For 10 point defects in crystals that contain titanium, we calculated the gap between filled and empty levels and maximum atomic spin moment with HSE06, using the unnamed plane-wave code. The results are collected in the table below. All structures were first relaxed with r2SCAN and then used as they were.

```
crystal     crystal structure                                            defect  gap between filled and empty levels (eV)  max. spin moment of an atom (μB)
HfTiPb2O6                I4mm                        Cu-doped, cell of 40 atoms                                     3.288                             0.687
Ba2ZrTiO6                Pmm2                         V-doped, cell of 40 atoms                                     2.923                             0.769
Hf2TiVO8                   Cm  V-on-Hf antisite (site 2 of 2), cell of 36 atoms                                     2.785                             0.788
ZrHf2TiO8                 I-4                      Ti vacancy, cell of 47 atoms                                     2.012                             0.785
Y2Ti2O7                 Fd-3m                         F-doped, cell of 44 atoms                                     1.169                             0.309
TiNiO3                    R-3                         F-doped, cell of 40 atoms                                     0.492                             1.736
TiO2                   rutile                                          3.12% Br                                     0.000                             0.093
BaSrHfTiO6              F-43m                        La-doped, cell of 40 atoms                                     0.000                             0.140
Hf3TiO8                 P-43m                         Y-doped, cell of 48 atoms                                     0.000                             0.053
Sr2Ti3O8                 C2/m                        Sc-doped, cell of 26 atoms                                     0.000                             0.234
```

As a rule, the gap between filled and empty levels tends to be larger where the maximum atomic spin moment is larger. An example that does not fit is F-doped TiNiO3, whose maximum atomic spin moment (1.736 μB) is larger than that of Cu-doped HfTiPb2O6 (0.687 μB), although its gap between filled and empty levels (0.492 eV) is smaller than that of Cu-doped HfTiPb2O6 (3.288 eV).